The table lists the density of states near the Fermi level and work function of 9 films that contain magnesium, calculated with r2SCAN in VASP 6.6.1. All crystal structures had first been relaxed with PBEsol, and the calculations start from these.

| crystal | crystal structure | film | DOS within 0.2 eV of the Fermi level (states/eV per atom) | work function (eV) |
|---|---|---|---|---|
| CaLaMg2Ag4(110) | – | 10 Å, Ca at the surface | 0.55 | 2.81 |
| Sr2Mg(10-10) | – | 11 Å, Mg at the surface | 1.12 | 2.91 |
| Mg2Bi(010) | Amm2 | 5.3 Å | 0.39 | 3.17 |
| Mg2Hg(100) | Pnma | 9.2 Å | 0.33 | 3.54 |
| LiMg2Pt(110) | Heusler | 4.5 Å | 0.51 | 3.57 |
| Mg3Sc(111) | Cu3Au type | 5.2 Å | 1.20 | 3.86 |
| Mg3Cd3Sn2(0001) | – | 10 Å, Cd at the surface | 0.36 | 3.94 |
| Mg2Al3CdCu2(001) | – | 14 Å, Cd at the surface | 0.37 | 4.04 |
| MgCu2O3(010) | Pmmn | 9.3 Å | 0.56 | 5.44 |

The work function does not rise or fall with the density of states near the Fermi level in any consistent manner here. With 1.20 states/eV per atom, the density of states near the Fermi level of Mg3Sc(111) is the highest in the table. The density of states near the Fermi level of Mg2Hg(100), 0.33 states/eV per atom, is the lowest.